# Crystals of three elements: densities of states near the Fermi level

We begin with a table of 13 crystals of three elements and their densities of states near the Fermi level. The values come from calculations with LDA, carried out in SIESTA 5.4.2. Before these calculations, the structures had been relaxed with another method, PBE. Unlike the other columns, the mean atomic mass does not come from the calculations but from the formula of each crystal.

| crystal | structure | mean atomic mass (u) | DOS within 0.2 eV of the Fermi level (states/eV per atom) |
|---|---|---|---|
| TiNb3N4 | R-3m | 47.83 | 0.49 |
| Nb2VSn | Ama2 | 88.87 | 1.42 |
| TiPdSi2 | P2_1/m | 52.61 | 0.36 |
| MnCoAs2 | Pmn2_1 | 65.93 | 0.90 |
| ZrCo3B2 | P6/mmm | 48.27 | 0.52 |
| BaSrAs | Imm2 | 99.96 | 0.43 |
| CoNi3Si4 | Pm | 43.42 | 0.29 |
| Pt2SiGe | Pmma | 122.72 | 0.18 |
| Pt8PI | P-4 | 171.85 | 0.45 |
| VNCl | Cmmm | 33.47 | 0.50 |
| CrMoTe6 | Fm-3m | 114.19 | 1.38 |
| ScRuP | P-62m | 59.00 | 0.33 |
| MnFeNi2 | I-4m2 | 57.04 | 0.93 |

Of all the crystals listed, Nb2VSn has the highest density of states near the Fermi level, at 1.42 states/eV per atom. The lowest density of states near the Fermi level belongs to Pt2SiGe, at 0.18 states/eV per atom. For these crystals the density of states near the Fermi level does not follow the mean atomic mass in any clear way. If we take the 3 crystals that contain silicon, their mean density of states near the Fermi level is 0.28 states/eV per atom. For the remaining crystals it is 0.73 states/eV per atom.